Listed below are 8 crystals of space group P2 together with their effective hole mass, band gap and effective electron mass, as calculated in GPAW at the PBE level.

<table>
<tr><th>crystal</th><th>hole mass (mₑ)</th><th>band gap (eV)</th><th>electron mass (mₑ)</th></tr>
<tr><td>Lu2TaNbO8</td><td>1.966</td><td>3.58</td><td>3.899</td></tr>
<tr><td>LuYTa2O8</td><td>2.969</td><td>4.11</td><td>2.085</td></tr>
<tr><td>LuScTa2O8</td><td>2.239</td><td>4.05</td><td>1.933</td></tr>
<tr><td>ZrHf2SiO8</td><td>2.192</td><td>3.64</td><td>1.269</td></tr>
<tr><td>TiSiS4</td><td>0.998</td><td>0.98</td><td>0.996</td></tr>
<tr><td>TiSiSe4</td><td>0.797</td><td>0.53</td><td>0.844</td></tr>
<tr><td>SiSnCO6</td><td>2.507</td><td>2.52</td><td>0.714</td></tr>
<tr><td>HfSiGeSe6</td><td>1.031</td><td>0.69</td><td>0.502</td></tr>
</table>

For the effective electron mass, the extremes are Lu2TaNbO8 (3.899 mₑ) and HfSiGeSe6 (0.502 mₑ), the former being the largest and the latter the smallest. The effective electron mass and the band gap tend to rise together: a larger effective electron mass mostly goes with a larger band gap.

Compare Lu2TaNbO8 with LuScTa2O8. The effective electron mass is 3.899 mₑ for Lu2TaNbO8 and 1.933 mₑ for LuScTa2O8, so Lu2TaNbO8 has the larger effective electron mass, but its band gap is smaller: 3.58 eV against 4.05 eV. Of the crystals in the table, 3 contain tantalum. Their effective electron mass averages 2.639 mₑ, against 0.865 mₑ for the others. With PBE, calculated band gaps tend to fall below the measured values.